### Mean nearest-neighbour distance and surface energy in films that contain chromium, calculated values

The mean nearest-neighbour distance and surface energy of 7 films that contain chromium are given below. Each value is a calculated result. The calculations used PET-OMat-S in UPET 0.3.1.

| crystal | crystal structure | film | mean nearest-neighbour distance (Å) | surface energy (J/m²) |
|---|---|---|---|---|
| CrFeB2(010) | Pmc2_1 | 4.1 Å | 1.8869 | 3.107 |
| CrB(001) | Cmcm | 8.7 Å | 1.9445 | 3.883 |
| NbCr3C4(100) | C2/m | 14.4 Å | 1.9532 | 2.052 |
| CrAuO2(11-20) | R-3m | 7.6 Å | 1.9917 | 1.257 |
| Sr3CrN3(0001) | P6_3/m | 10.4 Å | 2.0980 | 0.462 |
| Cr2AsP(100) | Pmn2_1 | 7.8 Å | 2.3195 | 1.653 |
| CrNiTe2(11-20) | P-3m1 | 8.0 Å | 2.5867 | 0.450 |

Crystals with a larger mean nearest-neighbour distance mostly have a lower surface energy. This is a tendency, not a strict rule. An exception: CrB(001) has a mean nearest-neighbour distance of 1.9445 Å, above the 1.8869 Å of CrFeB2(010). Its surface energy, 3.883 J/m², is higher than the 3.107 J/m² of CrFeB2(010). CrB(001) has a mean nearest-neighbour distance of 1.9445 Å, and NbCr3C4(100) one of 1.9532 Å. These are nearly equal. The surface energy is 3.883 J/m² for CrB(001) but 2.052 J/m² for NbCr3C4(100).